Below are net spin moment per atom and density of 12 crystals that contain manganese. We calculated them with Quantum ESPRESSO at the PBEsol level.

| crystal | structure | net moment per atom (μB) | density (g/cm³) |
|---|---|---|---|
| MnCoPt2 | P3m1 | 1.464 | 15.4 |
| MnFeCoNi5 | Pmm2 | 1.314 | 9.0 |
| MnFeCo2 | Imm2 | 2.231 | 8.5 |
| Mn2NiPdSb2 | R3m | 1.335 | 8.1 |
| MnB | I4_1/amd | 0.754 | 6.8 |
| VMnB2 | Amm2 | 0.338 | 6.3 |
| Sr2MnFeO6 | P4/mmm | 0.666 | 5.8 |
| Mn4ZnCdO8 | F222 | 0.000 | 5.6 |
| Y2Mn2O7 | Fd-3m | 0.545 | 5.5 |
| Li7Mn4IrO12 | C2 | 0.583 | 5.2 |
| Mn3FeF8 | P2/m | 0.083 | 4.1 |
| Cs4MnAs2Cl12 | R-3m | 0.263 | 3.6 |

On the whole, the density is higher in crystals whose net spin moment per atom is larger. An example against the trend: Li7Mn4IrO12 has a net spin moment per atom of 0.583 μB, VMnB2 one of 0.338 μB. The density of Li7Mn4IrO12 is 5.2 g/cm³, which is lower than 6.3 g/cm³ for VMnB2. 3 crystals in the table contain cobalt. Their mean density is 11.0 g/cm³, compared with 5.7 g/cm³ for the remaining ones. Of all entries, MnCoPt2 has the highest density, 15.4 g/cm³. Cs4MnAs2Cl12 has the lowest one, 3.6 g/cm³.

Whether each of these crystals can be made is an open question here. These calculations do not answer it. Some have never been made.